## Net spin moment per atom, formation energy and volume per atom calculated for crystals of three elements

Calculations with PBE+U in VASP 6.6.1 give the net spin moment per atom, formation energy and volume per atom of the 12 crystals of three elements listed in the table below.

| crystal | structure | net moment per atom (μB) | formation energy (eV/atom) | volume per atom (Å³) |
|---|---|---|---|---|
| Eu4InCo | F-43m | 4.819 | -0.06 | 32.2 |
| Eu3Co3Sb4 | I-43d | 2.400 | -0.34 | 23.5 |
| GdCrBi3 | Pbcm | 0.847 | -0.19 | 27.3 |
| MnTl2F4 | P4_122 | 0.714 | -2.40 | 20.7 |
| Li12EuZn | Fm-3c | 0.533 | -0.01 | 22.0 |
| Y3CrO6 | Cmc2_1 | 0.300 | -3.52 | 13.3 |
| GdY2Ge4 | Cmcm | 0.000 | -0.79 | 22.6 |
| EuTiO3 | I4/mcm | 0.000 | -3.54 | 12.2 |
| Mn2Ag4O5 | Fddd | 0.000 | -0.97 | 13.6 |
| Ni3SO6 | R-3 | 0.000 | -1.25 | 9.6 |
| Eu2Ga7Ag | P-4m2 | 0.000 | -0.42 | 21.4 |
| CrP3O9 | Cc | 0.000 | -2.60 | 14.1 |

On the whole, the formation energy is higher where the volume per atom is larger. This is a tendency, not a strict law. The tendency does not hold for Eu3Co3Sb4 and Li12EuZn. Here the crystal with the larger volume per atom, Eu3Co3Sb4 (23.5 Å³ against 22.0 Å³), has the lower formation energy: -0.34 eV/atom against -0.01 eV/atom. The comparison of MnTl2F4 with Mn2Ag4O5 likewise runs against the trend. The volume per atom of MnTl2F4 is larger (20.7 Å³ versus 13.6 Å³), but its formation energy of -2.40 eV/atom is lower than the -0.97 eV/atom of Mn2Ag4O5. Averaged over the 5 crystals that contain oxygen, the formation energy comes to -2.38 eV/atom, compared with -0.60 eV/atom for the rest. Of all the crystals in the table, Li12EuZn has the highest formation energy, -0.01 eV/atom, and EuTiO3 the lowest, -3.54 eV/atom.